The following table collects calculated bulk modulus, Fermi velocity, formation energy and shear modulus for 6 crystals of two elements. We obtain them with PBE+D3 in CP2K 2026.2.

<table>
<tr><th>crystal</th><th>structure</th><th>bulk modulus (GPa)</th><th>mean Fermi velocity (×10⁵ m/s)</th><th>formation energy (eV/atom)</th><th>shear modulus (GPa)</th></tr>
<tr><td>BaLi2</td><td>P6/mmm</td><td>9.7</td><td>4.67</td><td>0.02</td><td>6.2</td></tr>
<tr><td>LaHg</td><td>CsCl type</td><td>57.1</td><td>3.51</td><td>-0.50</td><td>19.8</td></tr>
<tr><td>BaHg</td><td>CsCl type</td><td>25.9</td><td>6.64</td><td>-0.51</td><td>14.6</td></tr>
<tr><td>BaSb2</td><td>P6/mmm</td><td>33.0</td><td>4.95</td><td>-0.67</td><td>10.1</td></tr>
<tr><td>LuS</td><td>zinc blende</td><td>68.5</td><td>6.07</td><td>-1.60</td><td>16.0</td></tr>
<tr><td>LuS</td><td>rock salt</td><td>108.5</td><td>9.49</td><td>-2.02</td><td>47.2</td></tr>
</table>

Crystals with a higher formation energy mostly have a lower Fermi velocity. Compare BaLi2 with LaHg: the formation energy is 0.02 eV/atom for BaLi2 and -0.50 eV/atom for LaHg, while the Fermi velocity is 4.67 ×10⁵ m/s and 3.51 ×10⁵ m/s. So the crystal with the higher formation energy here has the higher Fermi velocity. Of all entries, LuS (rock salt) has the highest Fermi velocity, at 9.49 ×10⁵ m/s, and LaHg the lowest Fermi velocity, at 3.51 ×10⁵ m/s.